## Calculated Young's modulus, Poisson's ratio and elastic constant C12 for crystals that contain indium

The table below holds calculated values of Young's modulus, Poisson's ratio and elastic constant C12 for 10 crystals that contain indium. All of them come from PET-OMat-S runs in UPET.

\begin{tabular}{lrrrr}
\hline
crystal & structure & Young's modulus (GPa) & Poisson's ratio & C12 (GPa) \\
\hline
Li2GdIn & Heusler & 74.4 & 0.195 & 24.5 \\
Al2InN3 & P-3m1 & 320.4 & 0.233 & 140.7 \\
Sc3InB & Pm-3m & 117.3 & 0.242 & 39.3 \\
Ga3In4P7 & R3m & 90.8 & 0.264 & 39.5 \\
ZnIn2S4 & P-42m & 55.8 & 0.272 & 31.8 \\
Li2InSb & P4/mmm & 47.1 & 0.285 & 35.6 \\
RbKLiInCl6 & F-43m & 27.6 & 0.288 & 16.2 \\
Li2InCu & Heusler & 38.0 & 0.344 & 39.0 \\
In2CoNi2 & P3m1 & 71.2 & 0.389 & 107.0 \\
InPb & R-3m & 18.6 & 0.416 & 37.1 \\
\hline
\end{tabular}

Crystals with a higher Young's modulus mostly have a lower Poisson's ratio. Compare Sc3InB with Li2GdIn: Sc3InB has the higher Young's modulus (117.3 GPa versus 74.4 GPa) but the higher Poisson's ratio (0.242 versus 0.195). A further counterexample comes from In2CoNi2 and Li2InSb. The Young's modulus of In2CoNi2 (71.2 GPa) exceeds that of Li2InSb (47.1 GPa), yet In2CoNi2 has a Poisson's ratio of 0.389, which is higher than the 0.285 of Li2InSb. The Poisson's ratio peaks at 0.416 for InPb and bottoms out at 0.195 for Li2GdIn.